### A table of maximum atomic spin moment, mean nearest-neighbour distance and formation energy for crystals of space group Immm

Below are 10 crystals of space group Immm with their maximum atomic spin moment, mean nearest-neighbour distance and formation energy, calculated with PBE using VASP 6.6.1. The mean atomic mass is not a calculated result. It follows from the formula.

\begin{tabular}{lrrrr}
\hline
crystal & max. spin moment of an atom (μB) & mean atomic mass (u) & mean nearest-neighbour distance (Å) & formation energy (eV/atom) \\
\hline
Na2CuO2 & 0.5 & 28.30 & 2.132 & -1.0611 \\
Mg2CuO3 & 0.6 & 26.69 & 2.117 & -1.9334 \\
Cs2TiAsP & 0.6 & 83.92 & 2.891 & -0.2724 \\
Ni4Pd & 0.7 & 68.24 & 2.473 & 0.0303 \\
HfTiV2O8 & 1.0 & 38.02 & 1.961 & -2.7628 \\
Ti2TaVO8 & 1.6 & 37.97 & 1.982 & -2.8290 \\
V3CrO8 & 2.5 & 27.73 & 1.903 & -2.2704 \\
ZrCr2N3 & 2.6 & 39.54 & 2.091 & -0.8616 \\
Nb3CrO8 & 2.7 & 38.23 & 2.006 & -2.4830 \\
FePb2O3 & 2.8 & 86.37 & 2.161 & -0.9578 \\
\hline
\end{tabular}

Cs2TiAsP has the largest mean nearest-neighbour distance in the table, at 2.891 Å. V3CrO8 has the smallest mean nearest-neighbour distance, at 1.903 Å. Crystals with a higher formation energy tend to have a larger mean nearest-neighbour distance as well. V3CrO8 and Ti2TaVO8 are an exception. V3CrO8 has a higher formation energy than Ti2TaVO8 (−2.2704 eV/atom and −2.8290 eV/atom), but a smaller mean nearest-neighbour distance (1.903 Å and 1.982 Å). Likewise, ZrCr2N3 has a higher formation energy than Na2CuO2, at −0.8616 eV/atom against −1.0611 eV/atom, and still a smaller mean nearest-neighbour distance, at 2.091 Å against 2.132 Å.